Results for crystals of space group C2/m: band gaps

I computed the band gaps for 9 crystals of space group C2/m with SCAN, using VASP, and collect the results in the following table. The structures used here had already been relaxed with PBE+D3(BJ). I obtained the mean atomic mass from the formula of each crystal, not from the calculations.

| crystal | mean atomic mass (u) | band gap (eV) |
|---|---|---|
| Sb2S3 | 67.94 | 0.97 |
| InS | 73.44 | 1.06 |
| InCuBr4 | 83.00 | 0.59 |
| Ta2Se3S2 | 94.70 | 0.00 |
| Sb4Te3S3 | 96.60 | 0.00 |
| InSe | 96.90 | 0.83 |
| InTe | 121.21 | 0.25 |
| InSbTe3 | 123.88 | 0.00 |
| Te | 127.60 | 0.00 |

Crystals with a higher mean atomic mass mostly have a smaller band gap. One counterexample is InTe compared with Ta2Se3S2. Its mean atomic mass is higher (121.21 u versus 94.70 u), while its band gap is larger (0.25 eV versus 0.00 eV). When I follow one element down its group, the band gap decreases without exception: InS 1.06 eV, InSe 0.83 eV, InTe 0.25 eV. For Sb4Te3S3 the mean atomic mass is 96.60 u, for InSe it is 96.90 u, nearly the same value. The band gap, in contrast, is 0.00 eV for Sb4Te3S3 and 0.83 eV for InSe. Of the crystals in the table, 4 contain tellurium. Their mean band gap is 0.06 eV, against 0.69 eV for the remaining ones.